# Table: density, density of states near the Fermi level and volume per atom of crystals of space group Cmcm that contain germanium

Entries: 8 crystals of space group Cmcm that contain germanium. Columns: density, density of states near the Fermi level and volume per atom, as calculated with PBEsol in the unnamed code. Only the mean atomic mass is not computed here. It is derived from the formula.

| crystal | density (g/cm³) | DOS within 0.2 eV of the Fermi level (states/eV per atom) | volume per atom (Å³) | mean atomic mass (u) |
|---|---|---|---|---|
| TaGe | 12.8 | 0.59 | 16.4 | 126.79 |
| BaGe | 5.5 | 0.33 | 31.6 | 104.98 |
| YGe | 6.1 | 0.49 | 22.0 | 80.77 |
| YGe3 | 6.4 | 0.32 | 20.0 | 76.70 |
| FeCo3Ge | 9.2 | 0.71 | 11.1 | 61.05 |
| TiGe | 6.4 | 0.47 | 15.6 | 60.25 |
| CaGe | 3.9 | 0.44 | 24.0 | 56.35 |
| V3GeN | 6.9 | 0.76 | 11.5 | 47.89 |

In most cases a larger volume per atom comes with a lower density. TaGe and V3GeN run against this: TaGe has the larger volume per atom (16.4 Å³ against 11.5 Å³), yet its density is higher, 12.8 g/cm³ against 6.9 g/cm³. Although the atoms of TaGe take up more room than those of V3GeN, their mean mass of 126.79 u against 47.89 u more than makes up for it. Since density is mean atomic mass divided by volume per atom, that is the full reason TaGe is denser. BaGe has the largest volume per atom (31.6 Å³), FeCo3Ge the smallest (11.1 Å³).